Below, 12 crystals of space group R32 are listed together with their density, formation energy and volume per atom, which were obtained from SevenNet-0 calculations in SevenNet. The mean atomic mass is included for reference and follows from the formula rather than from the calculations.

| crystal | density (g/cm³) | mean atomic mass (u) | formation energy (eV/atom) | volume per atom (Å³) |
|---|---|---|---|---|
| CaAl2SnO6 | 5.00 | 31 | -2.52 | 10.26 |
| SrAl2SnO6 | 5.52 | 36 | -2.46 | 10.72 |
| Hf2TiN3 | 10.91 | 74 | -1.52 | 11.33 |
| BaAl2SnO6 | 5.87 | 41 | -2.33 | 11.48 |
| Sc3GaO6 | 4.35 | 30 | -3.12 | 11.49 |
| GaInO3 | 6.65 | 47 | -1.68 | 11.62 |
| Ti2SnPbO6 | 6.94 | 52 | -2.28 | 12.38 |
| Co2NiRh3 | 10.56 | 81 | 0.08 | 12.72 |
| YScO3 | 4.49 | 36 | -3.54 | 13.45 |
| InBiO3 | 8.18 | 74 | -1.38 | 15.10 |
| SrTi2B2O7 | 2.71 | 26 | -2.69 | 16.17 |
| Zr3O | 6.58 | 72 | -1.38 | 18.28 |

In this set, the formation energy and the volume per atom appear to be unrelated.

Some of these crystals exist only on paper, and calculations of this kind do not show whether all of them can be made.